The lattice parameter c and volume per atom shown for these 7 crystals of space group P4/nmm that contain antimony come from PET-OMat-S+D3(BJ) calculations run in UPET 0.3.1. Mean atomic masses come from the chemical formulas, not from the calculations.

```
crystal   c (Å)  volume per atom (Å³)  mean atomic mass (u)
CsMgSb   8.8168                 35.23                 92.99
RbMgSb   8.4198                 32.86                 77.18
KMgSb    8.1241                 30.69                 61.72
NaMgSb   7.5411                 26.21                 56.35
BaCdSbF  9.6026                 25.52                 97.62
CaLiSb   7.1358                 23.70                 56.26
LaZnSbO  9.2192                 20.57                 85.51
```

Of the crystals listed, BaCdSbF has the largest lattice parameter c, at 9.6026 Å, and CaLiSb the smallest, at 7.1358 Å. A larger lattice parameter c mostly goes with a higher mean atomic mass. LaZnSbO runs against this: its lattice parameter c is larger than that of CsMgSb (9.2192 Å against 8.8168 Å), yet its mean atomic mass is lower (85.51 u against 92.99 u). The lattice parameter c increases steadily along NaMgSb 7.5411 Å, KMgSb 8.1241 Å, RbMgSb 8.4198 Å, CsMgSb 8.8168 Å, where only one element changes down its group.